## Calculated change in volume per atom and distance to the site's neighbours for point defects in crystals that contain antimony

The table lists change in volume per atom and distance to the site's neighbours for 19 point defects in crystals that contain antimony, all calculated with PET-OMat-S in UPET.

<table>
<tr><th>crystal</th><th>crystal structure</th><th>defect</th><th>change in volume (%)</th><th>mean distance to neighbours (Å)</th></tr>
<tr><td>AlGa3Sb4</td><td>Amm2</td><td>16.7% Pb</td><td>5.005</td><td>2.9309</td></tr>
<tr><td>Ga2InSb2As</td><td>P3m1</td><td>Te-doped, cell of 24 atoms</td><td>0.674</td><td>2.8705</td></tr>
<tr><td>Zn2Sn2Sb3As</td><td>C2</td><td>Bi-doped, cell of 32 atoms</td><td>0.629</td><td>2.8594</td></tr>
<tr><td>ZnSnSb2</td><td>I-42d</td><td>In-doped, cell of 32 atoms</td><td>−0.353</td><td>2.8502</td></tr>
<tr><td>Ga3InSb4</td><td>Cm</td><td>Cd-doped, cell of 32 atoms</td><td>−0.432</td><td>2.7847</td></tr>
<tr><td>AlGa2Sb2As</td><td>Imm2</td><td>Te-doped, cell of 30 atoms</td><td>0.697</td><td>2.7676</td></tr>
<tr><td>Al2SbAs</td><td>P-4m2</td><td>5% Hg</td><td>0.930</td><td>2.7329</td></tr>
<tr><td>GaAlSb2</td><td>R3m</td><td>Ti-doped, cell of 28 atoms</td><td>0.619</td><td>2.7115</td></tr>
<tr><td>Al2InSbAs2</td><td>P3m1</td><td>11.1% Se</td><td>−0.515</td><td>2.6869</td></tr>
<tr><td>Cu2Sb</td><td>P4/nmm</td><td>Ni-doped, cell of 24 atoms</td><td>−0.926</td><td>2.6619</td></tr>
<tr><td>YPtSb</td><td>half-Heusler</td><td>25% V</td><td>−3.873</td><td>2.6584</td></tr>
<tr><td>CoSb3</td><td>Im-3</td><td>12.5% Ru</td><td>1.087</td><td>2.6003</td></tr>
<tr><td>GaSb</td><td>zinc blende</td><td>Ru-doped, cell of 32 atoms</td><td>−0.704</td><td>2.5573</td></tr>
<tr><td>Ga2In4SbAs5</td><td>P3m1</td><td>6.67% Si</td><td>−0.461</td><td>2.5369</td></tr>
<tr><td>Ga3In2Sb5</td><td>Imm2</td><td>10% Ge</td><td>−2.541</td><td>2.5176</td></tr>
<tr><td>NaBeSb</td><td>P6_3/mmc</td><td>Al-doped, −1.6% biaxial strain in the (0001) plane, cell of 24 atoms</td><td>1.245</td><td>2.5002</td></tr>
<tr><td>Pt5SiSb</td><td>P4/mmm</td><td>10% Ir</td><td>−0.614</td><td>2.4850</td></tr>
<tr><td>B5Sb2AsP2</td><td>R3m</td><td>Sn-doped, cell of 30 atoms</td><td>−0.113</td><td>2.2251</td></tr>
<tr><td>AlNi2SbO6</td><td>R3</td><td>Zn-doped, cell of 40 atoms</td><td>1.851</td><td>2.1018</td></tr>
</table>

- At the top of the range in change in volume per atom stood AlGa3Sb4 with 16.7% Pb with 5.005 %, and at the bottom YPtSb with 25% V with −3.873 %.
- Across these crystals, the change in volume per atom showed no clear dependence on the distance to the site's neighbours.
- A similar distance to the site's neighbours (2.5176 Å for Ga3In2Sb5 with 10% Ge, 2.5002 Å for Al-doped NaBeSb) did not mean a similar change in volume per atom, which came out as −2.541 % and 1.245 %.